### Point defects in crystals that contain cobalt and their calculated distance to the site's neighbours and change in volume per atom

Here are 17 point defects in crystals that contain cobalt with their distance to the site's neighbours and change in volume per atom. Every value comes from a PBEsol calculation in the unnamed plane-wave code.

| crystal | crystal structure | defect | mean distance to neighbours (Å) | change in volume (%) |
|---|---|---|---|---|
| Ti4Co7Ge6 | Im-3m | Si-doped, cell of 34 atoms | 2.296 | −0.5 |
| FeCo | CsCl type | Cr-doped, cell of 32 atoms | 2.439 | 0.3 |
| CoSi2 | fluorite | In-doped, cell of 24 atoms | 2.440 | 3.4 |
| Mn3Fe3Co2 | P-4m2 | 16.7% Ni | 2.447 | 0.3 |
| Co3Si | P6_3/mmc | Ga-doped, cell of 24 atoms | 2.475 | 2.9 |
| CoSi | P2_13 | 25% Be | 2.482 | −3.1 |
| Fe2Co3Ni3 | Fmmm | 16.7% Al | 2.496 | 1.4 |
| Ti3Co3SiGe2 | P-6 | As-doped, cell of 27 atoms | 2.513 | −0.2 |
| FeCo2Si | Heusler | Pt-doped, cell of 32 atoms | 2.514 | 1.8 |
| Co3Rh | Cu3Au type | Au-doped, cell of 32 atoms | 2.564 | 0.8 |
| CoNi3Si4 | Pm | 16.7% Al, +2% biaxial strain in the (100) plane | 2.567 | 2.1 |
| CoPtSi2 | Pmn2_1 | Ga-doped, cell of 32 atoms | 2.571 | 0.1 |
| TiCo3Rh3Mo | P4mm | Ru-doped, cell of 32 atoms | 2.606 | 1.0 |
| Ti3Al5Co4 | Pm | Mn-doped, cell of 24 atoms | 2.607 | −1.3 |
| Co2PdPtSi4 | Pm | Au-doped, cell of 32 atoms | 2.619 | 2.2 |
| Co3PdSi4 | R3 | 6.25% Ga | 2.625 | 0.6 |
| FeCoPt2 | Cmmm | 25% Ni | 2.650 | −0.1 |

Plot distance to the site's neighbours against change in volume per atom for this set and you get a scatter without an obvious trend. FeCoPt2 with 25% Ni has the largest distance to the site's neighbours in the table, 2.650 Å, while Si-doped Ti4Co7Ge6 has the smallest, 2.296 Å. The 3 crystals that contain platinum have a mean distance to the site's neighbours of 2.613 Å. For the others it is 2.505 Å.